Lattice parameter a, lattice parameter b and density of states near the Fermi level of crystals of space group Pm that contain nitrogen

The table below lists the lattice parameter a, lattice parameter b and density of states near the Fermi level of 7 crystals of space group Pm that contain nitrogen. All values were calculated with LDA in CP2K 2026.2.

| crystal | a (Å) | b (Å) | DOS within 0.2 eV of the Fermi level (states/eV per atom) |
|---|---|---|---|
| Al3BSb2N2 | 4.9655 | 2.84 | 0.251 |
| Al2Ga2AsN3 | 5.4396 | 3.32 | 0.046 |
| In3BSb2N2 | 5.4677 | 2.90 | 0.169 |
| GaInSb2N4 | 5.1122 | 3.38 | 0.114 |
| GaIn3AsN3 | 6.0660 | 3.52 | 0.116 |
| GaB2AsN4 | 4.8435 | 2.74 | 0.031 |
| Ga3BSb2N2 | 5.0561 | 2.83 | 0.237 |

The density of states near the Fermi level ranges from 0.031 states/eV per atom for GaB2AsN4 to 0.251 states/eV per atom for Al3BSb2N2. The lattice parameter b does not follow the density of states near the Fermi level in any evident way. Down the group, the density of states near the Fermi level falls at each step: Al3BSb2N2 0.251 states/eV per atom, Ga3BSb2N2 0.237 states/eV per atom, In3BSb2N2 0.169 states/eV per atom. Calculations of this kind do not show whether all of these crystals can be made. Some of them exist only on paper.